Using the unnamed code with PBEsol, the shear modulus, Debye temperature, longitudinal speed of sound and density were calculated for 14 crystals that contain boron. The table below shows what came out.

```json
[
  {"crystal": "B6AsN5", "structure": "Cm", "shear modulus (GPa)": 263, "elastic Debye temperature (K)": 1363.46, "longitudinal speed of sound (km/s)": 12.5, "density (g/cm³)": 4.14},
  {"crystal": "ThB12", "structure": "Fm-3m", "shear modulus (GPa)": 213, "elastic Debye temperature (K)": 999.04, "longitudinal speed of sound (km/s)": 9.7, "density (g/cm³)": 5.56},
  {"crystal": "VMnB2", "structure": "Amm2", "shear modulus (GPa)": 200, "elastic Debye temperature (K)": 912.17, "longitudinal speed of sound (km/s)": 9.3, "density (g/cm³)": 6.28},
  {"crystal": "TiB", "structure": "I4_1/amd", "shear modulus (GPa)": 200, "elastic Debye temperature (K)": 977.69, "longitudinal speed of sound (km/s)": 10.2, "density (g/cm³)": 4.70},
  {"crystal": "B4AsP3", "structure": "Cm", "shear modulus (GPa)": 154, "elastic Debye temperature (K)": 927.40, "longitudinal speed of sound (km/s)": 10.0, "density (g/cm³)": 3.65},
  {"crystal": "GaB2SbP2", "structure": "P3m1", "shear modulus (GPa)": 80, "elastic Debye temperature (K)": 536.22, "longitudinal speed of sound (km/s)": 6.8, "density (g/cm³)": 4.64},
  {"crystal": "Al2GaB3P6", "structure": "P3m1", "shear modulus (GPa)": 72, "elastic Debye temperature (K)": 643.59, "longitudinal speed of sound (km/s)": 8.3, "density (g/cm³)": 3.02},
  {"crystal": "CaPdBN", "structure": "P4/nmm", "shear modulus (GPa)": 72, "elastic Debye temperature (K)": 512.22, "longitudinal speed of sound (km/s)": 6.5, "density (g/cm³)": 5.39},
  {"crystal": "Al2B4Sb2As3P", "structure": "Cm", "shear modulus (GPa)": 69, "elastic Debye temperature (K)": 486.84, "longitudinal speed of sound (km/s)": 6.4, "density (g/cm³)": 4.67},
  {"crystal": "AlB3As2P2", "structure": "R3m", "shear modulus (GPa)": 58, "elastic Debye temperature (K)": 526.04, "longitudinal speed of sound (km/s)": 7.1, "density (g/cm³)": 3.94},
  {"crystal": "Al3BAsP3", "structure": "Pmm2", "shear modulus (GPa)": 51, "elastic Debye temperature (K)": 525.28, "longitudinal speed of sound (km/s)": 7.5, "density (g/cm³)": 2.90},
  {"crystal": "Al3InBAs5", "structure": "R3m", "shear modulus (GPa)": 36, "elastic Debye temperature (K)": 341.15, "longitudinal speed of sound (km/s)": 5.3, "density (g/cm³)": 4.38},
  {"crystal": "AlGaBSb3", "structure": "Imm2", "shear modulus (GPa)": 36, "elastic Debye temperature (K)": 297.61, "longitudinal speed of sound (km/s)": 4.6, "density (g/cm³)": 5.26},
  {"crystal": "Ga3BSb3N", "structure": "Cm", "shear modulus (GPa)": 22, "elastic Debye temperature (K)": 236.37, "longitudinal speed of sound (km/s)": 3.9, "density (g/cm³)": 5.79}
]
```

The crystal with the highest shear modulus is B6AsN5 (263 GPa), and the one with the lowest shear modulus is Ga3BSb3N (22 GPa). The shear modulus and the Debye temperature tend to go together here. In most cases, a crystal whose shear modulus is higher also has a Debye temperature that is higher, although there can be exceptions. One exception is given by CaPdBN and AlB3As2P2, with values of shear modulus of 72 GPa and 58 GPa and values of Debye temperature of 512.22 K and 526.04 K. Here the crystal with the higher shear modulus, CaPdBN, has the lower Debye temperature.